### Films that contain nickel and their calculated density of states near the Fermi level and work function

We have now completed r2SCAN+rVV10 calculations in VASP for 16 films that contain nickel, and the table below gives the resulting density of states near the Fermi level and work function for each of them. We took the crystal structures as relaxed earlier with PBE.

```
crystal,crystal structure,film,DOS within 0.2 eV of the Fermi level (states/eV per atom),work function (eV)
Al2Ni7S6(10-11),–,"12 Å, Al at the surface",0.51,5.3
NiB(001),Cmcm,8.9 Å,0.29,5.3
NiPtGe2(010),P2_1/m,3.6 Å,0.45,5.1
Ni2PI(100),Pmn2_1,3.5 Å,0.59,5.1
NiTe2(10-10),CdI2 type,16.6 Å,0.51,4.9
TiCoNiSi6(100),I4mm,7.3 Å,0.36,4.8
CoNiSiGe(100),P2_1,4.6 Å,0.64,4.7
Ni3S2(10-11),–,"12 Å, Ni at the surface",0.52,4.7
NiSi(001),Pnma,11.3 Å,0.38,4.6
NiCu4(001),C2/m,16.3 Å,0.45,4.5
TiNiSi2(100),Pmn2_1,7.6 Å,0.42,4.4
Ga2Ni7S6(10-11),–,"12 Å, Ga at the surface",0.45,4.4
TiAl3Ni2(10-10),P-3m1,9.7 Å,0.69,4.2
Al3Ni(111),Cu3Au type,11.1 Å,0.35,4.2
LaNi2B2C(100),I4/mmm,5.7 Å,0.51,3.8
LaNiSi2(001),Cmcm,4.1 Å,0.68,3.8
```

The density of states near the Fermi level ranges from 0.29 states/eV per atom for NiB(001) up to 0.69 states/eV per atom for TiAl3Ni2(10-10). As far as this table shows, the density of states near the Fermi level and the work function vary independently of each other.